# Crystals of space group P-3m1 and their minimum direct gap and formation energy

Let's start with the table. It has 17 crystals of space group P-3m1, and the minimum direct gap and formation energy for each come from calculations with PBEsol in VASP.

```
crystal     minimum direct gap (eV)  formation energy (eV/atom)
MgZn2N2                       0.316                      -0.289
Pb3TeSe2                      0.345                      -0.480
GaIn3Cu4O8                    0.775                      -1.207
YInCu2O4                      0.838                      -1.805
Mg2SnO3                       0.878                      -2.077
ScAlBN3                       1.100                      -0.723
K3Cr2CuO8                     1.154                      -1.853
BaSr2Sn3O9                    1.369                      -2.317
ScBiO3                        1.930                      -2.302
YIn2BiO6                      2.216                      -2.037
Cs3Bi2Br9                     2.406                      -1.393
LaBiO3                        2.534                      -2.381
Rb4NbGaF12                    3.365                      -2.969
RbNaSeO4                      3.576                      -1.401
Tl2SnF6                       4.060                      -2.227
Sr3Hf2SnO9                    4.503                      -3.101
CsRbZrF6                      6.983                      -3.430
```

A crystal with a larger minimum direct gap here usually has a lower formation energy, though it isn't a strict rule. If you compare RbNaSeO4 with BaSr2Sn3O9, it goes against the trend. RbNaSeO4 has the larger minimum direct gap (3.576 eV against 1.369 eV), and still its formation energy (-1.401 eV/atom) is higher than that of BaSr2Sn3O9 (-2.317 eV/atom).